## Table of density of states near the Fermi level, outward shift of the neighbours, maximum shift of a host atom and defect formation energy for point defects in crystals that contain aluminium

The table lists the density of states near the Fermi level, outward shift of the neighbours, maximum shift of a host atom and defect formation energy of 16 point defects in crystals that contain aluminium, calculated with PBE in VASP.

\begin{tabular}{lrrrrrr}
\hline
crystal & crystal structure & defect & DOS within 0.4 eV of the Fermi level (states/eV per atom) & mean outward shift of neighbours (Å) & max. shift of a host atom (Å) & defect formation energy (eV) \\
\hline
Zr4Al3 & P6/mmm & Al-on-Zr antisite (8-fold site), cell of 28 atoms & 0.61 & 0.015 & 0.09 & -0.077 \\
LaAl2Pb2 & P-3m1 & Al-on-Pb antisite, cell of 30 atoms & 0.48 & -0.318 & 0.66 & 0.072 \\
Al5AuW2 & P4/mmm & Al-on-W antisite (next to 8 Al and 4 Au), cell of 32 atoms & 0.40 & 0.006 & 0.15 & 0.127 \\
AlInTe2 & R-3m & In-on-Al antisite, cell of 28 atoms & 0.26 & 0.195 & 0.21 & 0.193 \\
Al2Cu & I4/mcm & Al-on-Cu antisite, cell of 24 atoms & 0.31 & 0.065 & 0.09 & 0.306 \\
Sr5Al9 & R-3m & Al vacancy (11-fold site), cell of 27 atoms & 0.49 & 0.013 & 0.20 & 1.104 \\
TiAl3Ni2 & P-3m1 & Ni vacancy, cell of 23 atoms & 0.76 & -0.003 & 0.04 & 1.466 \\
Al8Cu3Rh & C2 & Al vacancy (site 4 of 4), cell of 35 atoms & 0.38 & -0.023 & 0.26 & 1.698 \\
AlGaAsN & P3m1 & N vacancy (next to 1 Al), cell of 35 atoms & 0.18 & -0.651 & 0.65 & 1.781 \\
Ti4Al11Ni & P4mm & Al vacancy (site 7 of 7), cell of 31 atoms & 0.60 & -0.031 & 0.08 & 1.936 \\
TiTaAl4 & Amm2 & Al vacancy (site 3 of 4), cell of 35 atoms & 0.45 & -0.028 & 0.11 & 1.945 \\
AlMo6Si & Pm-3 & Mo-on-Al antisite, cell of 32 atoms & 0.58 & 0.015 & 0.02 & 2.109 \\
TiNbAl6 & C2/m & Al vacancy (next to 8 Al, 1 Nb and 3 Ti), cell of 23 atoms & 0.50 & -0.038 & 0.12 & 2.647 \\
Al4Bi2SbP & P3m1 & P vacancy, cell of 31 atoms & 0.19 & -0.329 & 1.20 & 2.849 \\
HfNbAlC & P-3m1 & C vacancy (next to 6 Nb), cell of 31 atoms & 0.50 & 0.020 & 0.02 & 3.137 \\
Ti4AlInN2 & P-6m2 & Ti vacancy (site 1 of 2), cell of 31 atoms & 0.47 & 0.083 & 0.09 & 3.355 \\
\hline
\end{tabular}

The density of states near the Fermi level and the maximum shift of a host atom broadly move in opposite directions across the table. The Al-on-Pb antisite in LaAl2Pb2 and the Al-on-Cu antisite in Al2Cu depart from this. The Al-on-Pb antisite in LaAl2Pb2 has the higher density of states near the Fermi level (0.48 states/eV per atom against 0.31 states/eV per atom), yet its maximum shift of a host atom is larger (0.66 Å against 0.09 Å). Defect energies are given for neutral defects, with atoms exchanged with the pure elements.